## Calculated band gap, longitudinal speed of sound and elastic constant C12 of crystals of space group Fm-3m that contain chlorine

Using GPAW at the PBE level, I obtained the band gap, longitudinal speed of sound and elastic constant C12 for 9 crystals of space group Fm-3m that contain chlorine, as tabulated below. As is usual for PBE, the band gaps reported here are likely smaller than the measured values.

```
crystal     band gap (eV)  longitudinal speed of sound (km/s)  C12 (GPa)
Li6CdCl8            4.197                                 4.4      20.74
Cs2PbCl6            1.451                                 2.0       6.35
Rb2WCl6             0.000                                 2.2       7.94
Cs2TaCl6            0.000                                 2.0       6.85
Na6CdCl8            4.121                                 3.9      11.38
K2WCl6              0.000                                 2.6       9.72
Cs2SnCl6            2.671                                 2.1       6.43
Cs2WCl6             0.000                                 2.0       6.58
Cs2NaLaCl6          4.731                                 3.0       9.05
```

I find the highest elastic constant C12 for Li6CdCl8 and the lowest for Cs2PbCl6, at 20.74 GPa and 6.35 GPa respectively. In general, the longitudinal speed of sound is higher where the elastic constant C12 is higher, although the trend is not strict. An exception: Cs2TaCl6 has a higher elastic constant C12 than Cs2SnCl6 (6.85 GPa against 6.43 GPa), yet its longitudinal speed of sound of 2.0 km/s is lower than the 2.1 km/s of Cs2SnCl6. Down the group, the elastic constant C12 drops at each step: K2WCl6 9.72 GPa, Rb2WCl6 7.94 GPa, Cs2WCl6 6.58 GPa. The mean elastic constant C12 is 7.05 GPa for the 5 crystals that contain caesium and 12.45 GPa for those that do not.